**Calculated distance to the site's neighbours, substitution energy, maximum gap near the Fermi level and change in volume per atom of indium-doped crystals**

For each of 13 indium-doped crystals, the distance to the site's neighbours, substitution energy, maximum gap near the Fermi level and change in volume per atom were calculated using PBEsol as implemented in the unnamed code, and the results are collected in the following table.

```
crystal    crystal structure                                                              defect  mean distance to neighbours (Å)  substitution energy (eV)  max. gap near the Fermi level (eV)  change in volume (%)
ScZnAlO4                 R3m  In-doped, −3% biaxial strain in the (0001) plane, cell of 28 atoms                             2.11                     1.998                               2.515                 2.344
Pb5TeSeS3                R3m                                          In-doped, cell of 40 atoms                             2.75                     0.591                               0.229                -0.904
ZnCd2Te3                Imm2                                          In-doped, cell of 30 atoms                             2.91                     0.967                               0.578                 2.646
Ge3N4                   P31c                                          In-doped, cell of 28 atoms                             2.06                     2.994                               2.041                 3.083
Si2N2O                Cmc2_1                                          In-doped, cell of 40 atoms                             2.04                     6.114                               4.262                 2.967
Mg5Zn2O7                C2/m                                          In-doped, cell of 42 atoms                             2.21                     2.195                               2.532                 3.143
Pb5Te3Se2               R-3m                                          In-doped, cell of 30 atoms                             3.00                     0.552                               0.240                -0.971
Si3CO8                    C2                                          In-doped, cell of 48 atoms                             2.05                     6.482                               4.570                 3.739
ZnAlGaSe4                I-4                                          In-doped, cell of 35 atoms                             2.59                     0.220                               1.796                 1.034
CuBC4N4                P-43m                                          In-doped, cell of 40 atoms                             2.07                     4.525                               2.438                 2.824
MgZnO2                P4/mmm                                          In-doped, cell of 32 atoms                             2.20                     4.378                               1.208                 4.039
SiGeSn2O8               Imm2                                          In-doped, cell of 48 atoms                             2.10                     2.281                               1.707                 0.717
GeSe2                  I-42d                                          In-doped, cell of 48 atoms                             2.59                     0.337                               1.234                -0.986
```

Crystals with a larger change in volume per atom generally also have a higher substitution energy, although the trend is not without exceptions. In-doped ZnCd2Te3 and In-doped SiGeSn2O8 depart from this trend: In-doped ZnCd2Te3 has the larger change in volume per atom (2.646 % against 0.717 %), yet its substitution energy is lower (0.967 eV against 2.281 eV). The same departure from the trend is seen for In-doped Mg5Zn2O7 and In-doped CuBC4N4: the change in volume per atom is larger for In-doped Mg5Zn2O7 (3.143 %) than for In-doped CuBC4N4 (2.824 %), but the substitution energy of In-doped Mg5Zn2O7 (2.195 eV) is lower than that of In-doped CuBC4N4 (4.525 eV). All defects are neutral, and their energies refer to atoms exchanged with the pure elements.